Crystals that contain yttrium: mean nearest-neighbour distance, bulk modulus and band gap

The table below lists 9 crystals that contain yttrium with their mean nearest-neighbour distance, bulk modulus and band gap, all of them calculated with LDA in CP2K.

```
crystal           mean nearest-neighbour distance (Å)  bulk modulus (GPa)  band gap (eV)
YSb (rock salt)                                  3.03                  69           0.00
YScN2 (P4/mmm)                                   2.32                 198           0.00
YCu2Pb (Heusler)                                 2.84                  95           0.00
YP (rock salt)                                   2.77                 100           0.00
YTe (rock salt)                                  3.01                  75           0.00
YN (rock salt)                                   2.41                 180           0.00
YAgO2 (P6_3/mmc)                                 2.08                 128           2.59
YAlO3 (Imma)                                     1.93                 210           4.33
YScP2O8 (I-4m2)                                  1.65                 173           4.39
```

Looking across the table, a higher bulk modulus tends to come with a smaller mean nearest-neighbour distance. The tendency does not hold for every pair. YScN2 has the higher bulk modulus (198 GPa against 173 GPa for YScP2O8), yet its mean nearest-neighbour distance of 2.32 Å is larger than that of YScP2O8, at 1.65 Å.